## Crystals of two elements compared by formation energy and mean nearest-neighbour distance

VASP calculations with optB88-vdW give the formation energy and mean nearest-neighbour distance of the 8 crystals of two elements listed here. Mean atomic masses are taken from the formulas rather than computed.

```
crystal              formation energy (eV/atom)  mean atomic mass (u)  mean nearest-neighbour distance (Å)
Cu2Rh (CdI2 type)                          0.04                  76.7                                2.573
NbZn2 (cubic Laves)                       -0.14                  74.6                                2.661
TiIn (Pmma)                               -0.08                  81.3                                2.893
InCu5 (P-62m)                              0.04                  72.1                                2.612
HfSe2 (P6_3/mmc)                          -1.20                 112.1                                2.706
Si3Sn (Fmm2)                               0.21                  50.7                                2.433
NbC (rock salt)                           -0.67                  52.5                                2.257
V7Co (I4/mmm)                             -0.10                  51.9                                2.534
```

Mean atomic mass and mean nearest-neighbour distance tend to increase together across the table. The trend does not hold for Cu2Rh and NbZn2: with a higher mean atomic mass (76.7 u against 74.6 u), Cu2Rh has a smaller mean nearest-neighbour distance (2.573 Å against 2.661 Å). The mean nearest-neighbour distance ranges from 2.257 Å for NbC to 2.893 Å for TiIn.